# Table of elastic constant C11, transverse speed of sound, c-axis thermal expansion coefficient at 300 K and elastic constant C13 for crystals of space group P6_3/mmc

The elastic constant C11, transverse speed of sound, c-axis thermal expansion coefficient at 300 K and elastic constant C13 shown here for 19 crystals of space group P6_3/mmc come from PET-OMAD-S calculations run in UPET.

| crystal | C11 (GPa) | transverse speed of sound (km/s) | c-axis thermal expansion coefficient at 300 K (×10⁻⁶/K) | C13 (GPa) |
|---|---|---|---|---|
| KCuTe | 90 | 2.072 | 52 | 9.73 |
| BaLiSb | 68 | 2.211 | 12 | 18.21 |
| SrLiP | 101 | 3.304 | -9 | 26.49 |
| BaAuAs | 121 | 1.913 | 26 | 33.87 |
| BaAuSb | 112 | 1.808 | 27 | 26.40 |
| LiNbO2 | 427 | 4.272 | 22 | 24.13 |
| K3Sb | 24 | 1.647 | 56 | 3.74 |
| Ti3Ga | 203 | 3.204 | -2 | 74.23 |
| ZrBeSi | 290 | 4.850 | -3 | 60.75 |
| HfBeSi | 318 | 3.779 | -1 | 75.00 |
| KNbO2 | 295 | 4.009 | 14 | 50.18 |
| KLiTe | 42 | 2.014 | 66 | 9.48 |
| GaAuO2 | 245 | 2.428 | 5 | 108.60 |
| LiNbS2 | 178 | 3.468 | 24 | 34.89 |
| InAuO2 | 173 | 1.997 | 3 | 108.43 |
| SrAuSb | 131 | 1.931 | 8 | 24.11 |
| Li3N | 139 | 5.464 | 22 | 13.33 |
| ReB2 | 587 | 4.458 | 4 | 158.13 |
| GaCuO2 | 235 | 2.970 | -1 | 102.41 |

- Among these, ReB2 has the highest elastic constant C13 (158.13 GPa) and K3Sb has the lowest elastic constant C13 (3.74 GPa).
- In most cases, the crystals with a higher elastic constant C11 also show a higher elastic constant C13.
- LiNbO2 and InAuO2 go against the trend. With 427 GPa against 173 GPa, LiNbO2 has the higher elastic constant C11, yet its elastic constant C13 of 24.13 GPa is lower than the 108.43 GPa of InAuO2.
- The 3 crystals that contain gallium have a mean elastic constant C13 of 95.08 GPa, the others one of 42.30 GPa.